## Computed values for crystals that contain zinc: minimum optical phonon frequency, elastic constant C11, elastic constant C44 and volume per atom

Below are the minimum optical phonon frequency, elastic constant C11, elastic constant C44 and volume per atom of 12 crystals that contain zinc. None of these numbers comes from experiment. They were all calculated in UPET 0.3.1 at the PET-OMAD-S level.

| crystal | structure | min. optical phonon at Γ (cm⁻¹) | C11 (GPa) | C44 (GPa) | volume per atom (Å³) |
|---|---|---|---|---|---|
| ZnBeS2 | I-42d | 113 | 127.4 | 60.8 | 16.477 |
| Mg2ZnAsP | P3m1 | 112 | 121.6 | 26.4 | 18.879 |
| LiZnPt2 | P4/mmm | 96 | 182.5 | 84.6 | 13.121 |
| ZnSiAs2 | I-42d | 78 | 111.1 | 57.8 | 21.387 |
| BaZn2P2 | I4/mmm | 78 | 127.7 | 28.9 | 20.514 |
| ZnSnAsN | R3m | 64 | 97.0 | 27.3 | 18.706 |
| ZnAlSbTe | R3m | 47 | 88.7 | 24.1 | 28.565 |
| ScZnInC2 | P-4m2 | 44 | 172.9 | 25.1 | 15.089 |
| Zn4CdSe4S | R3m | 31 | 98.8 | 22.0 | 22.790 |
| Mg2Zn2Te3Se | R3m | 29 | 69.2 | 12.4 | 28.796 |
| ZnCd3HgTe5 | R3m | 18 | 63.7 | 12.6 | 33.048 |
| Zn3SnTe4 | P4/mmm | -34 | 84.7 | 11.4 | 24.774 |

In this set, ZnBeS2 has the highest minimum optical phonon frequency: 113 cm⁻¹. Zn3SnTe4 lies at the other end, with -34 cm⁻¹. A rough rule holds in this set. A higher minimum optical phonon frequency tends to come with a higher elastic constant C44. Treat it as a tendency only. The trend does not hold for every pair. Compare Mg2ZnAsP with ZnSiAs2. The minimum optical phonon frequency of Mg2ZnAsP is 112 cm⁻¹, that of ZnSiAs2 is 78 cm⁻¹. But the elastic constant C44 of Mg2ZnAsP is lower, at 26.4 GPa against 57.8 GPa.

If a phonon frequency here is negative, treat it as imaginary. Imaginary frequencies show that the structure cannot stay stable in the form given.